This entry holds the maximum zone-centre phonon frequency without LO shift, minimum optical phonon frequency and formation energy of 12 crystals that contain carbon, as calculated with PBEsol in VASP 6.6.1.

| crystal | max. phonon at Γ, no LO shift (cm⁻¹) | min. optical phonon at Γ (cm⁻¹) | formation energy (eV/atom) |
|---|---|---|---|
| CrC2 (P6_222) | 734 | -474.46 | 1.08 |
| BaMgC4 (Cmmm) | 1902 | -245.73 | 0.45 |
| La2H2C (I-4m2) | 1229 | -190.52 | -0.08 |
| KCSN (Pbcm) | 2061 | 65.14 | -0.43 |
| Lu3AlC (Pm-3m) | 377 | 79.22 | -0.48 |
| NaTi2PC (P4mm) | 602 | 102.59 | -0.39 |
| Hf2NbC2N (P3m1) | 639 | 110.90 | -1.19 |
| AlWCO (P3m1) | 858 | 112.63 | -0.70 |
| TaVMoC2 (R3m) | 675 | 112.95 | -0.44 |
| Si2GeC (Pmm2) | 630 | 150.15 | 0.37 |
| TiNbC2 (R-3m) | 712 | 211.59 | -0.81 |
| TiNbC2 (P4/mmm) | 621 | 263.86 | -0.81 |

Of all entries, CrC2 shows the highest formation energy (1.08 eV/atom) and Hf2NbC2N the lowest (-1.19 eV/atom). Crystals with a higher minimum optical phonon frequency tend to have a lower formation energy, though not in every case.

Compare Si2GeC and Lu3AlC: minimum optical phonon frequency 150.15 cm⁻¹ and 79.22 cm⁻¹, formation energy 0.37 eV/atom and -0.48 eV/atom. Here the crystal with the higher minimum optical phonon frequency has the higher formation energy, against the trend. For the 3 entries that contain niobium, the mean formation energy is -0.94 eV/atom. The remaining entries give -0.07 eV/atom. The phonon frequencies in the table follow the usual convention, with imaginary frequencies written as negative numbers. If one is present, this form of the structure is not stable.